Calculations with LDA in SIESTA provide the work function, density of states near the Fermi level and maximum atomic spin moment of 10 films with (010) faces, which are given in the table below. All structures were first relaxed with PBEsol, and the calculations were then performed on them.

| crystal | crystal structure | film | work function (eV) | DOS within 0.2 eV of the Fermi level (states/eV per atom) | max. spin moment of an atom (μB) |
|---|---|---|---|---|---|
| TiTaAl3Co(010) | Amm2 | 3.8 Å | 3.808 | 0.78 | 0.001 |
| TaCrN2(010) | Cm | 4.1 Å | 3.732 | 0.78 | 1.345 |
| FeNiB(010) | Ima2 | 5.0 Å | 3.854 | 0.98 | 2.722 |
| TiVO4(010) | Cmmm | 6.5 Å | 5.383 | 0.33 | 0.914 |
| NbMnP(010) | Pnma | 7.1 Å | 4.244 | 0.95 | 2.608 |
| Fe2Sb3P(010) | – | 13 Å, P at the surface | 4.813 | 0.65 | 0.661 |
| Co3B(010) | Pnma | 9.8 Å | 4.096 | 1.25 | 1.373 |
| Zr2VN3(010) | Immm | 8.9 Å | 2.796 | 0.54 | 0.002 |
| CrSb2(010) | Pnnm | 13.5 Å | 4.717 | 0.81 | 3.352 |
| FeCo(010) | Cmme | 7.9 Å | 4.996 | 1.24 | 2.679 |

The maximum atomic spin moment is largest for CrSb2(010), at 3.352 μB, and smallest for TiTaAl3Co(010), at 0.001 μB. In general, a higher density of states near the Fermi level goes together with a larger maximum atomic spin moment. Not every pair follows this pattern. For Co3B(010) the density of states near the Fermi level is 1.25 states/eV per atom and for CrSb2(010) it is 0.81 states/eV per atom, so Co3B(010) has the higher density of states near the Fermi level, yet the maximum atomic spin moment of Co3B(010), 1.373 μB, is smaller than the 3.352 μB of CrSb2(010).